This exercise uses 8 crystals of space group C2/m that contain gold. Their bulk modulus, maximum zone-centre phonon frequency without LO shift, Young's modulus and mean nearest-neighbour distance come from calculations with PET-OMAD-S in UPET 0.3.1.

\begin{tabular}{lrrrr}
\hline
crystal & bulk modulus (GPa) & max. phonon at Γ, no LO shift (cm⁻¹) & Young's modulus (GPa) & mean nearest-neighbour distance (Å) \\
\hline
AgAu6 & 150.34 & 143.6 & 67.48 & 2.87 \\
Au3Pd2Ir & 198.21 & 193.9 & 148.55 & 2.77 \\
Ca6AlAu & 23.28 & 239.2 & 31.96 & 3.08 \\
AgAuPt2 & 198.61 & 194.9 & 137.85 & 2.77 \\
AgAu4 & 147.15 & 147.1 & 72.42 & 2.85 \\
Ca6MgAu & 21.87 & 226.9 & 30.14 & 3.12 \\
Li2Au5 & 95.26 & 388.2 & 78.76 & 2.72 \\
Ca6GaAu & 23.86 & 190.5 & 32.57 & 3.06 \\
\hline
\end{tabular}

Ca6MgAu has the largest mean nearest-neighbour distance in the table, 3.12 Å. The smallest mean nearest-neighbour distance belongs to Li2Au5, with 2.72 Å. As a rule, the mean nearest-neighbour distance is smaller in the crystals whose Young's modulus is higher. The rule is not strict. Not every pair follows the trend. Take Au3Pd2Ir and Li2Au5, with a Young's modulus of 148.55 GPa and 78.76 GPa. The mean nearest-neighbour distance values are 2.77 Å and 2.72 Å. So the mean nearest-neighbour distance of Au3Pd2Ir is larger, against the trend.